Listed below are 9 films with (11-20) faces together with their minimum direct gap, ionisation energy and electron affinity. These quantities were computed with HSE06, and the calculations were run in VASP. The atomic positions and cell shapes were taken from earlier relaxations carried out with r2SCAN.

```
crystal            crystal structure    film  minimum direct gap (eV)  ionisation energy (eV)  electron affinity (eV)
LaCuO2(11-20)                   R-3m   7.6 Å                      3.5                     4.8                     1.3
MgO(11-20)                  wurtzite  16.5 Å                      4.7                     6.7                     2.0
ZnCd4Te4Se(11-20)                R3m   4.5 Å                      2.8                     6.0                     3.2
TiO2(11-20)                   P6_222   6.7 Å                      4.3                     7.9                     3.6
ZnIn4P4S(11-20)                  R3m   8.2 Å                      2.0                     5.7                     3.7
Cd4Te2SeS(11-20)                 R3m  11.0 Å                      2.0                     5.9                     3.9
MgHg2Te2S(11-20)                P3m1   8.9 Å                      1.8                     5.9                     4.1
Al3SbAs2(11-20)                 P3m1  10.3 Å                      1.5                     5.5                     4.2
Al3Ga2Sb5(11-20)                 R3m   6.5 Å                      0.8                     5.2                     4.6
```

In general, the electron affinity tends to be smaller where the minimum direct gap is larger. One deviation concerns MgO(11-20) and LaCuO2(11-20). The minimum direct gap is larger for MgO(11-20), at 4.7 eV against 3.5 eV, but the electron affinity of MgO(11-20), 2.0 eV, is larger than that of LaCuO2(11-20), 1.3 eV. Taken as a group, the 3 crystals that contain oxygen reach a mean minimum direct gap of 4.2 eV. The mean for the rest of the table is 1.8 eV.